### Calculated mean nearest-neighbour distance, band gap and ionisation energy for films that contain magnesium

In this experiment 10 films that contain magnesium were calculated with r2SCAN+rVV10 in the unnamed plane-wave code, and their mean nearest-neighbour distance, band gap and ionisation energy are set out below.

```
crystal          crystal structure    film  mean nearest-neighbour distance (Å)  band gap (eV)  ionisation energy (eV)
MgSiO3(110)                   Cmcm   5.2 Å                                1.750            4.3                   7.089
MgNiO3(0001)                   R-3   4.5 Å                                1.861            1.9                   4.671
MgTiO3(0001)                   R-3   4.6 Å                                1.896            3.9                   5.192
MgZn3O4(11-20)                P3m1   6.6 Å                                1.899            2.2                   6.011
NaMgF3(001)                   Pnma   5.4 Å                                1.985            6.5                   8.184
MgO(001)                 rock salt  12.6 Å                                2.093            4.2                   5.464
Mg2ZnO3(010)                  Immm   4.3 Å                                2.098            2.9                   5.158
Mg2AlAgS4(100)               I-42m  14.2 Å                                2.307            2.0                   6.521
MgCdS2(11-20)                 P3m1   8.1 Å                                2.419            3.0                   6.610
BaMg2As2(11-20)              P-3m1   8.9 Å                                2.745            1.7                   4.206
```

On the whole, the ionisation energy is higher where the band gap is larger. MgTiO3(0001) and Mg2AlAgS4(100) do not fit the pattern. With 3.9 eV, MgTiO3(0001) has a larger band gap than Mg2AlAgS4(100) with 2.0 eV, yet the ionisation energy of MgTiO3(0001) (5.192 eV) is lower than that of Mg2AlAgS4(100) (6.521 eV). The same holds for MgO(001) relative to MgCdS2(11-20). Its band gap is larger (4.2 eV against 3.0 eV), while its ionisation energy is lower (5.464 eV against 6.610 eV). Of the crystals in the table, NaMgF3(001) has the largest band gap, at 6.5 eV, and BaMg2As2(11-20) the smallest, at 1.7 eV.